### The substitution energy and density of states near the Fermi level of point defects in crystals that contain tantalum

For this report, the substitution energy and density of states near the Fermi level of 17 point defects in crystals that contain tantalum were calculated with r2SCAN using VASP, and the results are collected in the following table.

```
crystal    crystal structure                             defect  substitution energy (eV)  DOS within 0.4 eV of the Fermi level (states/eV per atom)
TaV2             cubic Laves         Sc-doped, cell of 24 atoms                     1.719                                                      1.494
Ta3Nb                  Fm-3m         Ti-doped, cell of 32 atoms                     0.209                                                      1.288
TaNbCo6                Fm-3m         Zr-doped, cell of 32 atoms                     0.356                                                      0.869
TaCo3             Cu3Au type          W-doped, cell of 32 atoms                     0.739                                                      0.803
Ta5Te2                     –  Nb-doped, sheet, cell of 28 atoms                    −0.040                                                      0.641
TiTaSi2                P-6m2         Hf-doped, cell of 36 atoms                    −0.140                                                      0.458
TaNbN                   P31m          S-doped, cell of 27 atoms                     2.973                                                      0.438
Ta2Al5Ag              P4/mmm         Pb-doped, cell of 32 atoms                    −0.371                                                      0.369
Ta2NbC3                P-3m1          V-doped, cell of 24 atoms                     0.537                                                      0.333
Ta6C2N                  P312         Se-doped, cell of 27 atoms                     4.317                                                      0.333
HfTaNb2S8                  –   N-doped, sheet, cell of 36 atoms                     0.348                                                      0.299
TiTaAl6                 Cmmm         Sn-doped, cell of 32 atoms                     1.116                                                      0.273
Ta5NbN6                 Pmm2          C-doped, cell of 24 atoms                     1.839                                                      0.232
TaW3Si8               P4/mmm         Mo-doped, cell of 24 atoms                    −0.400                                                      0.212
TaSiC2                  P3m1         Ga-doped, cell of 48 atoms                     1.409                                                      0.206
Ta4N5                   I4/m          C-doped, cell of 36 atoms                     1.521                                                      0.171
Ta2NbN3                  P-6         Zr-doped, cell of 36 atoms                    −0.819                                                      0.090
```

For these crystals, the substitution energy and the density of states near the Fermi level vary without any clear connection to each other. The mean substitution energy of the other crystals is 0.457 eV, while the 5 that contain nitrogen reach a mean of 1.966 eV.